# Calculated gap between filled and empty levels and distance to the site's neighbours of point defects in crystals that contain silicon

Below, 6 point defects in crystals that contain silicon are compared by their gap between filled and empty levels and distance to the site's neighbours. Every entry is a calculated result, obtained with PBEsol in VASP 6.6.1.

```
crystal     crystal structure                                                                defect  gap between filled and empty levels (eV)  mean distance to neighbours (Å)
Co3IrSi3Ge                 R3                                            Ru-doped, cell of 32 atoms                                      0.00                            2.603
Si11Ge5                    Pm                                            Sb-doped, cell of 32 atoms                                      0.00                            2.585
SiC                  wurtzite                                            Sb-doped, cell of 48 atoms                                      0.00                            2.354
Mg2SiO4                  Imma                                            Cu-doped, cell of 28 atoms                                      0.15                            2.094
HfSiGe2O8                Cmmm                                                               6.25% N                                      0.19                            1.987
SiGeO4                   Cmmm  Ti-doped, −2.25% biaxial strain in the (001) plane, cell of 24 atoms                                      1.91                            1.904
```

The 3 crystals that contain oxygen have a mean gap between filled and empty levels of 0.75 eV. For the others, the mean is 0.00 eV. Crystals with a larger distance to the site's neighbours tend to have a smaller gap between filled and empty levels.